Computed effective electron mass, energy above the bulk, mean nearest-neighbour distance and effective hole mass for sheets that contain sulfur

In the unnamed code, with r2SCAN+rVV10, the effective electron mass, energy above the bulk, mean nearest-neighbour distance and effective hole mass were calculated for 6 sheets that contain sulfur, and the table reports the results.

```
crystal,form,electron mass (mₑ),energy above the bulk (J/m²),mean nearest-neighbour distance (Å),hole mass (mₑ)
In6Se5S,2 layers,0.18,0.26,2.612,2.43
SnS2,4 layers,0.39,0.27,2.571,2.39
PtSn2Se3S3,single layer,0.99,0.29,2.517,0.40
Pt2Sn3S10,2 layers,0.90,0.29,2.466,1.34
WS2,2 layers,0.30,0.37,2.406,0.99
W4S3O5,2 layers,0.37,0.32,2.113,0.82
```

Crystals with a higher energy above the bulk mostly have a smaller mean nearest-neighbour distance. With an energy above the bulk of 0.37 J/m², WS2 exceeds W4S3O5 (0.32 J/m²) in this respect, yet the mean nearest-neighbour distance of WS2, 2.406 Å, is larger than that of W4S3O5, 2.113 Å. The 3 crystals that contain tin have a mean energy above the bulk of 0.28 J/m², the others one of 0.32 J/m². At 0.37 J/m², the energy above the bulk of WS2 is the highest in the set. That of In6Se5S, 0.26 J/m², is the lowest.